The maximum atomic spin moment and gap between filled and empty levels of 18 point defects in crystals that contain oxygen have been calculated with PBEsol, using CP2K. The results are collected in the following table. Prior to these calculations, all structures were relaxed with PBE.

| crystal | crystal structure | defect | max. spin moment of an atom (μB) | gap between filled and empty levels (eV) |
|---|---|---|---|---|
| V2Mn2O7 | C2/m | O vacancy (4-fold site), cell of 32 atoms | 4.640 | 0.00 |
| SnO2 | I4_1/amd | Sn vacancy, cell of 29 atoms | 0.710 | 0.00 |
| ZrHfO4 | P-4m2 | Zr vacancy, cell of 23 atoms | 0.750 | 0.16 |
| LiIO3 | P6_3 | I vacancy, cell of 29 atoms | 0.384 | 1.13 |
| WMoO6 | P4mm | W vacancy, cell of 31 atoms | 0.000 | 0.00 |
| YTaO4 | P2_1 | N-doped, cell of 24 atoms | 0.729 | 0.80 |
| Mg2GeSnO6 | R3 | Sb-doped, cell of 40 atoms | 0.378 | 0.00 |
| Sr2VGaO6 | Fm-3m | Cl-doped, cell of 40 atoms | 0.977 | 0.06 |
| ZnCr2O4 | I4_1/amd | N-doped, cell of 28 atoms | 2.973 | 0.10 |
| Mg2CdO3 | I-4m2 | 10% Cu | 0.719 | 0.63 |
| BaZrO3 | cubic perovskite | 14.3% Fe | 3.442 | 0.00 |
| TaNbO5 | Pmm2 | O vacancy (site 2 of 7), cell of 27 atoms | 0.000 | 0.00 |
| GeO2 | P3_121 | N-doped, cell of 27 atoms | 0.969 | 1.16 |
| LaYNb2O8 | C2 | Nb vacancy (site 2 of 2), cell of 23 atoms | 1.127 | 0.00 |
| La2LuYO6 | Pm | N-doped, cell of 40 atoms | 0.806 | 0.48 |
| La2AlFeO6 | R-3 | Al vacancy, cell of 39 atoms | 4.149 | 0.45 |
| CaCu2O2 | I4_1/amd | 12.5% N | 0.213 | 0.00 |
| ScAl2GaO6 | R3 | Al vacancy (site 1 of 2), cell of 39 atoms | 0.462 | 0.02 |

In this set, the gap between filled and empty levels and the maximum atomic spin moment appear to be unrelated.